VASP calculations at the PBEsol level gave the density of states near the Fermi level and work function of the 9 films with (100) faces listed here.

| crystal | crystal structure | film | DOS within 0.2 eV of the Fermi level (states/eV per atom) | work function (eV) |
|---|---|---|---|---|
| TiGa3(100) | I4/mmm | 5.6 Å | 0.8 | 4.381 |
| CoCu(100) | C2/m | 8.1 Å | 1.0 | 4.981 |
| TiIrSi2(100) | – | 8 Å, Ir at the surface | 0.6 | 4.759 |
| Nb2RuWN3(100) | Imm2 | 10.5 Å | 0.5 | 3.749 |
| Na2ZrSn(100) | – | 10 Å, Zr at the surface | 0.9 | 3.146 |
| ZrSi(100) | Pnma | 3.5 Å | 0.9 | 3.110 |
| Mn2AlB2(100) | Cmmm | 7.2 Å | 0.6 | 4.585 |
| BaNi2As2(100) | I4/mmm | 12.2 Å | 0.7 | 3.686 |
| Ta3WMo(100) | – | 7 Å, Mo at the surface | 1.0 | 4.186 |

Knowing the work function of a crystal in this table says little about its density of states near the Fermi level.